Table of band gaps for crystals that contain antimony

The band gaps in this table come from SCAN calculations in GPAW and cover 8 crystals that contain antimony. I used structures that had already been relaxed with PBE. The mean atomic mass needs no calculation and follows directly from each formula.

```
crystal      structure  band gap (eV)  mean atomic mass (u)
GaInSb2           P3m1           0.00                107.02
Al2Ga3InSb6         Cm           0.00                 92.38
Ga3SbAs2          P3m1           0.00                 80.13
GaSbAs2          P-4m2           0.00                 85.33
AlGa2SbAs2       I-4m2           0.33                 73.01
Al2GaSb3          P3m1           0.45                 81.49
Al5GaSbP5           Cm           1.02                 40.11
SrMg2Sb2         P-3m1           1.33                 75.95
```

Mean band gap: 0.11 eV for the 3 crystals that contain arsenic, 0.56 eV for all others. Where the band gap is larger, the mean atomic mass is usually lower. Al2GaSb3 does not fit the trend. Compared with Ga3SbAs2, its band gap is larger (0.45 eV against 0.00 eV), while its mean atomic mass is higher (81.49 u against 80.13 u).